# Transverse speed of sound, volume per atom, elastic constant C12 and elastic constant C11 for a set of crystals that contain yttrium

We calculated transverse speed of sound, volume per atom, elastic constant C12 and elastic constant C11 for 15 crystals that contain yttrium with PBEsol. The unnamed code was used for all runs. The results are listed below.

```
crystal                   transverse speed of sound (km/s)  volume per atom (Å³)  C12 (GPa)  C11 (GPa)
YAlO3 (cubic perovskite)                              5.18                   9.9      121.0        399
YSc2Ga2N5 (R-3m)                                      3.93                  11.0      138.7        378
YScIn2N4 (R-3m)                                       3.73                  12.6      113.7        351
Y2GaInO6 (P-6m2)                                      3.34                  13.2      126.0        243
YGaO3 (P6_3cm)                                        3.69                  12.2      109.0        233
LaYAl2O6 (P-3m1)                                      3.56                  12.5      130.4        209
Y3AlN4 (P3m1)                                         2.64                  15.9      122.0        177
YAgGe (P-62m)                                         2.78                  19.9       53.5        162
LiYGe (P6_3mc)                                        3.46                  19.4       27.4        146
YPdBi (half-Heusler)                                  2.13                  24.2       61.2        142
YZn2 (cubic Laves)                                    2.52                  18.3       53.8        126
Y4GaAgHg2 (R-3m)                                      1.89                  23.7       54.4        121
Y4CdAgHg2 (R-3m)                                      1.89                  24.3       53.5        119
ErYCu2 (Heusler)                                      2.15                  19.9       51.2        115
La3YO (Pm-3m)                                         2.24                  26.4       40.7         92
```

Crystals with a larger volume per atom mostly have a lower transverse speed of sound. The tendency does not hold for La3YO and Y4GaAgHg2. Here La3YO has the larger volume per atom, 26.4 Å³ against 23.7 Å³, but a higher transverse speed of sound, 2.24 km/s against 1.89 km/s.